# Crystals that contain phosphorus: calculated band gap and effective electron mass

We calculated the band gap and effective electron mass of 9 crystals that contain phosphorus with MN15-L, using VASP, and the results are collected in the following table. Prior to these calculations, the geometries were relaxed with r2SCAN.

| crystal | band gap (eV) | electron mass (mₑ) |
|---|---|---|
| AlB2AsP2 (I-4m2) | 0.9 | 0.380 |
| AlGa2AsP2 (I-4m2) | 1.7 | 0.344 |
| Al2InAsP2 (Imm2) | 1.4 | 0.331 |
| Al2InSbP2 (Imm2) | 0.4 | 0.328 |
| Al2InP2N (Imm2) | 1.5 | 0.207 |
| MgCdSn2P4 (I-4) | 1.8 | 0.191 |
| CaCdSn2P4 (I-4) | 1.5 | 0.165 |
| SrCdSn2P4 (I-4) | 1.0 | 0.130 |
| In3AsP2 (I-4m2) | 0.9 | 0.064 |

A comparison of the band gap with the effective electron mass reveals no clear trend for the crystals listed. Of all entries, AlB2AsP2 shows the largest effective electron mass, 0.380 mₑ, and In3AsP2 the smallest, 0.064 mₑ.